**A table of band gaps for crystals of space group P31m**

Below you will find 6 crystals of space group P31m. Their band gaps were calculated with HSE03, and VASP was the program used. One detail to keep in mind is that the crystal structures were relaxed with PBEsol before these calculations were made. The column with the mean atomic mass is worked out from the formula and is not an output of the calculations. One caution: a calculation like this cannot show that all of these crystals can be made, and some of them exist only on paper.

| crystal | mean atomic mass (u) | band gap (eV) |
|---|---|---|
| Mg5ZnO6 | 23.6 | 4.42 |
| Al3Ga2InP6 | 43.4 | 2.12 |
| In6SbAs3P2 | 91.4 | 0.61 |
| Al3GaIn2P6 | 47.2 | 2.09 |
| Al2Ga3InSb6 | 92.4 | 0.51 |
| ZnCd5O6 | 60.3 | 1.00 |

The largest band gap belongs to Mg5ZnO6, at 4.42 eV. At the other end sits Al2Ga3InSb6, whose band gap of 0.51 eV is the smallest in the table. Here the order by mean atomic mass is precisely the opposite of the order by band gap for every crystal in the table.